**Calculated bulk modulus, elastic constant C44 and elastic constant C13 of crystals of space group P3m1**

The table below lists the bulk modulus, elastic constant C44 and elastic constant C13 of 16 crystals of space group P3m1, all calculated with PBEsol in Quantum ESPRESSO.

```
crystal     bulk modulus (GPa)  C44 (GPa)  C13 (GPa)
CsRbTiF6                 23.17        9.5      13.75
CaGaGeH                  56.55       39.8      22.66
AlGaIn2Sb4               47.18       19.1      24.68
SiGe3                    74.20       40.8      28.44
Mg2TeS                   43.81       10.7      31.84
Si3Sn                    73.38       35.7      32.36
Al3SbAs2                 64.35       30.8      34.48
HgCdSe2                  51.51       11.9      37.05
AlIn3P4                  71.08       28.1      38.89
ZnHgSe2                  55.93       16.8      39.48
Zn4TeS3                  68.12       24.9      39.94
Cd3HgSeS3                58.12       13.6      42.47
MgZnCd2S4                62.93       16.3      44.46
Cd2SiGeN4               138.74       44.0      87.38
AlIn2N3                 152.28       52.6      88.95
Sc2AlN3                 159.12       33.3     100.19
```

As a rule, crystals with a higher elastic constant C44 also tend to have a higher bulk modulus, though the tendency is not strict. Compare CaGaGeH with AlIn3P4. Although CaGaGeH has the higher elastic constant C44 (39.8 GPa versus 28.1 GPa), its bulk modulus of 56.55 GPa is lower than that of AlIn3P4, which is 71.08 GPa. For the 3 crystals that contain nitrogen, the bulk modulus averages 150.05 GPa. The other crystals in the table average 57.72 GPa.